# Crystals that contain oxygen: effective electron mass, effective hole mass and band gap

Below you will find 7 crystals that contain oxygen. Their effective electron mass, effective hole mass and band gap were computed with LDA in VASP 6.6.1. Structure relaxation was done beforehand, using rVV10.

| crystal | structure | electron mass (mₑ) | hole mass (mₑ) | band gap (eV) |
|---|---|---|---|---|
| SrSnO2 | Cmc2_1 | 0.331 | 0.428 | 0.9 |
| HfTi2Ge3O9 | P4mm | 1.114 | 0.714 | 1.5 |
| ZnGeO2 | P4/nmm | 0.499 | 0.909 | 1.1 |
| MgGeO2 | P4/nmm | 0.481 | 1.105 | 1.4 |
| GeSnO2 | Cmc2_1 | 0.425 | 1.113 | 1.4 |
| MgGeSn2O4 | Pm | 0.420 | 1.141 | 1.0 |
| HfGe3Sn2O9 | P4mm | 0.521 | 1.532 | 1.5 |

On the whole, a larger band gap goes with a larger effective electron mass in this table. Expect some exceptions. Not every pair follows this. For GeSnO2 the band gap is 1.4 eV and the effective electron mass is 0.425 mₑ. For ZnGeO2 they are 1.1 eV and 0.499 mₑ. So the larger band gap here comes with the smaller effective electron mass.